# Calculated density of states near the Fermi level, substitution energy and distance to the site's neighbours of tin-doped crystals

The table below listed the density of states near the Fermi level, substitution energy and distance to the site's neighbours of 12 tin-doped crystals, all calculated with PBE in the unnamed plane-wave code.

| crystal | crystal structure | defect | DOS within 0.4 eV of the Fermi level (states/eV per atom) | substitution energy (eV) | mean distance to neighbours (Å) |
|---|---|---|---|---|---|
| TiTaAl2 | P2/m | Sn-doped, cell of 36 atoms | 0.871 | 0.28 | 2.95 |
| Ba2Hg3Pd7O14 | C2/m | Sn-doped, cell of 26 atoms | 0.216 | -1.00 | 2.06 |
| SiGe6C | P3m1 | Sn-doped, cell of 32 atoms | 0.118 | 0.71 | 2.54 |
| Tl | hcp | Sn-doped, −1% biaxial strain in the (0001) plane, cell of 36 atoms | 0.457 | 0.08 | 3.50 |
| W3MoSi8 | C2/m | Sn-doped, cell of 36 atoms | 0.146 | 2.23 | 2.72 |
| Al13Os4 | C2/m | Sn-doped, cell of 34 atoms | 0.230 | 1.78 | 2.85 |
| Al3In2CuO8 | Cm | Sn-doped, cell of 28 atoms | 0.051 | 1.10 | 2.15 |
| InSb | Cmcm | Sn-doped, cell of 24 atoms | 0.417 | 0.11 | 3.14 |
| Al5Mo | R-3c | Sn-doped, cell of 36 atoms | 0.292 | 1.45 | 2.88 |
| LuGa5Co | P4/mmm | Sn-doped, cell of 28 atoms | 0.360 | 0.67 | 2.61 |
| SiGe | Iba2 | Sn-doped, cell of 32 atoms | 0.159 | 0.27 | 2.63 |
| TiSi2 | Fddd | Sn-doped, +2.4% biaxial strain in the (001) plane, cell of 36 atoms | 0.375 | 1.08 | 2.81 |

When the crystals were compared by density of states near the Fermi level and by distance to the site's neighbours, a higher density of states near the Fermi level was mostly matched by a larger distance to the site's neighbours. For Sn-doped Ba2Hg3Pd7O14 compared with Sn-doped SiGe6C, the tendency was reversed. The density of states near the Fermi level was 0.216 states/eV per atom against 0.118 states/eV per atom, while the distance to the site's neighbours was 2.06 Å against 2.54 Å, so Sn-doped Ba2Hg3Pd7O14 had the higher density of states near the Fermi level and still the smaller distance to the site's neighbours. The highest density of states near the Fermi level in the table belonged to Sn-doped TiTaAl2, at 0.871 states/eV per atom, while Sn-doped Al3In2CuO8 had the lowest density of states near the Fermi level, at 0.051 states/eV per atom. We treated the defects as neutral and referred their energies to the pure elements as the source and sink of atoms.